We run VASP with PBEsol on 12 crystals of space group R-3m that contain antimony and report their calculated density of states near the Fermi level and mean nearest-neighbour distance in the table. The formula alone fixes the mean atomic mass, so the calculations do not affect it.

| crystal | DOS within 0.2 eV of the Fermi level (states/eV per atom) | mean nearest-neighbour distance (Å) | mean atomic mass (u) |
|---|---|---|---|
| Nb3Sb2 | 0.7 | 2.8516 | 104.4 |
| Li4GaIn2Sb | 0.3 | 2.8070 | 56.1 |
| HgSbSe2 | 0.5 | 2.9027 | 120.1 |
| Mg4AlSb | 0.2 | 2.8040 | 41.0 |
| Y2BiSb | 0.2 | 3.0766 | 127.1 |
| Hg4Sb | 0.4 | 3.0446 | 184.8 |
| CuSbTe2 | 0.3 | 2.8411 | 110.1 |
| Zn6Sb3As | 0.3 | 2.5762 | 83.2 |
| Al2SbCl | 0.6 | 2.8252 | 52.8 |
| SrAg4Sb2 | 0.2 | 2.8622 | 108.9 |
| La2GaAu4Sb | 0.4 | 2.9031 | 157.1 |
| BSb | 0.1 | 2.0037 | 66.3 |

Y2BiSb shows the largest mean nearest-neighbour distance in the table (3.0766 Å), while BSb shows the smallest (2.0037 Å). A higher mean atomic mass tends to go with a larger mean nearest-neighbour distance in this set. Zn6Sb3As and Al2SbCl run against this tendency: Zn6Sb3As has the higher mean atomic mass of the two (83.2 u against 52.8 u), yet its mean nearest-neighbour distance, 2.5762 Å, is smaller than that of Al2SbCl, 2.8252 Å. The comparison of BSb with Mg4AlSb gives a further exception. With 66.3 u against 41.0 u, BSb has the higher mean atomic mass, while its mean nearest-neighbour distance of 2.0037 Å is smaller than the 2.8040 Å of Mg4AlSb.